### Calculated densities of states near the Fermi level of crystals that contain aluminium

Calculations with PBE in SIESTA 5.4.2 have now been completed for 9 crystals that contain aluminium, and the table presents the resulting densities of states near the Fermi level. Before the present calculations, LDA had been used to relax the crystal structures. It should be stated that the mean atomic mass follows from the formula alone and is not a calculated quantity.

| crystal | structure | mean atomic mass (u) | DOS within 0.2 eV of the Fermi level (states/eV per atom) |
|---|---|---|---|
| Al6CoCuMo | I4mm | 42 | 0.45 |
| Al6NiCu | P-6m2 | 36 | 0.50 |
| Al5In2 | C2/m | 52 | 0.39 |
| TiAlO3 | R3c | 25 | 0.48 |
| AlRu | R-3m | 64 | 0.69 |
| Al4CuRu | R-3m | 45 | 0.37 |
| Al3CoAu | P3m1 | 67 | 0.23 |
| TaMnAlPt | F-43m | 114 | 0.73 |
| Hf4AlGeC2 | P-6m2 | 105 | 0.35 |

The density of states near the Fermi level ranges from 0.23 states/eV per atom for Al3CoAu to 0.73 states/eV per atom for TaMnAlPt. The data do not show any evident connection between the mean atomic mass and the density of states near the Fermi level.